The table lists the density and volume per atom of 8 crystals of space group Imm2, calculated with PET-OMAD-S+D3(BJ) in UPET 0.3.1. The mean atomic mass is not a calculated result. It follows from the formula.

| crystal | density (g/cm³) | mean atomic mass (u) | volume per atom (Å³) |
|---|---|---|---|
| GaB3N4 | 3.17 | 19.8 | 10.351 |
| WMo3S8 | 6.17 | 60.7 | 16.339 |
| ZnCd2S3 | 4.84 | 64.4 | 22.094 |
| YScInN3 | 6.50 | 48.5 | 12.386 |
| In5As2P3 | 5.27 | 81.7 | 25.715 |
| In3AsP2 | 5.22 | 80.2 | 25.539 |
| Al2InSbAs2 | 4.75 | 73.4 | 25.652 |
| Ga2InSbAs2 | 5.70 | 87.6 | 25.512 |

Volume per atom: maximum 25.715 Å³ (In5As2P3), minimum 10.351 Å³ (GaB3N4). The volume per atom tends to be larger where the mean atomic mass is higher. Ga2InSbAs2 and Al2InSbAs2 go against this. Ga2InSbAs2 has the higher mean atomic mass (87.6 u against 73.4 u), yet its volume per atom is smaller: 25.512 Å³ against 25.652 Å³. The 4 crystals that contain arsenic have a mean volume per atom of 25.605 Å³, the others one of 15.293 Å³.